Crystals that contain silicon compared by transverse speed of sound, volume per atom and elastic constant C44

Below are 15 crystals that contain silicon with their transverse speed of sound, volume per atom and elastic constant C44, all calculated with SevenNet-l3i5 using SevenNet 0.13.0.

| crystal | transverse speed of sound (km/s) | volume per atom (Å³) | C44 (GPa) |
|---|---|---|---|
| Si3Ge3N8 (R3) | 5.06 | 10.65 | 104 |
| MgSiN2 (I-42d) | 5.63 | 10.80 | 164 |
| Hf2SiGe3N8 (R-3m) | 2.99 | 11.16 | 56 |
| Ni8Si7Ge (R3) | 2.10 | 11.70 | 25 |
| Co3PdSi4 (R3) | 2.70 | 11.75 | 45 |
| V3Si (Pm-3n) | 3.05 | 13.04 | 54 |
| Ru2SiGe (Heusler) | 1.81 | 13.31 | 22 |
| VCoSi (half-Heusler) | 2.69 | 13.47 | 44 |
| Ru4Si3Ge (R3) | 2.49 | 13.71 | 48 |
| WSiGe (I4mm) | 2.94 | 14.50 | 109 |
| LaCo3Si2 (P6/mmm) | 3.06 | 14.60 | 69 |
| PtIrSi (half-Heusler) | 1.77 | 15.43 | 46 |
| Rh3Si2Se2 (R-3m) | 2.56 | 15.46 | 39 |
| Mg2Si (antifluorite) | 3.55 | 21.44 | 25 |
| SiGeSn2 (R3m) | 1.92 | 28.12 | 19 |

As a tendency, the elastic constant C44 is higher where the transverse speed of sound is higher. The tendency does not hold for Mg2Si against Ru4Si3Ge. With a transverse speed of sound of 3.55 km/s against 2.49 km/s, Mg2Si still has an elastic constant C44 of 25 GPa, which is lower than the 48 GPa of Ru4Si3Ge. The highest transverse speed of sound belongs to MgSiN2, at 5.63 km/s, and the lowest transverse speed of sound to PtIrSi, at 1.77 km/s.